# Crystals that contain indium: formation energy, elastic constant C33 and Young's modulus

Using r2SCAN in the unnamed code, we calculated the formation energy, elastic constant C33 and Young's modulus of 8 crystals that contain indium, and the results are listed below.

| crystal | structure | formation energy (eV/atom) | C33 (GPa) | Young's modulus (GPa) |
|---|---|---|---|---|
| NaIn2 | P6_3/mmc | -0.2307 | 39 | 41.76 |
| AlGa3In2Sb6 | P3m1 | -0.2196 | 107 | 70.52 |
| AlGa2In3As6 | P31m | -0.4135 | 139 | 88.77 |
| GaInS2 | P4/mmm | -0.4874 | 140 | 76.42 |
| InCu2Sb | P-6m2 | -0.0416 | 164 | 96.72 |
| AlGaInP3 | P3m1 | -0.5180 | 166 | 115.53 |
| Y2InN3 | P-3m1 | -1.2979 | 324 | 246.89 |
| InCuO2 | R-3m | -1.3282 | 350 | 108.77 |

Crystals with a higher elastic constant C33 tend to have a lower formation energy, though there are exceptions. Counterexample: InCu2Sb, elastic constant C33 164 GPa, formation energy -0.0416 eV/atom, against NaIn2, elastic constant C33 39 GPa, formation energy -0.2307 eV/atom. The elastic constant C33 is higher for InCu2Sb, the formation energy higher. Of all entries, InCu2Sb has the highest formation energy at -0.0416 eV/atom, and InCuO2 has the lowest formation energy at -1.3282 eV/atom.